Here are 7 crystals of space group Fm-3m. Their band gap, volume per atom and formation energy were calculated with SCAN in GPAW.

| crystal | band gap (eV) | volume per atom (Å³) | formation energy (eV/atom) |
|---|---|---|---|
| KW3 | 0.000 | 17.24 | 1.88 |
| K2SiF6 | 8.533 | 14.26 | −3.38 |
| Ba3Sb | 0.000 | 41.61 | −0.31 |
| In2SiF6 | 4.186 | 16.85 | −2.69 |
| NaZn2CuH6 | 0.000 | 8.90 | 0.29 |
| Na3Sb | 1.020 | 25.77 | −0.49 |
| Tl2SiF6 | 5.270 | 16.84 | −2.79 |

KW3 has the highest formation energy (1.88 eV/atom), K2SiF6 the lowest (−3.38 eV/atom). The band gap and the formation energy tend to move in opposite directions: larger band gap, lower formation energy. Averaged over the 3 crystals that contain silicon, the formation energy is −2.95 eV/atom, against 0.34 eV/atom for the rest.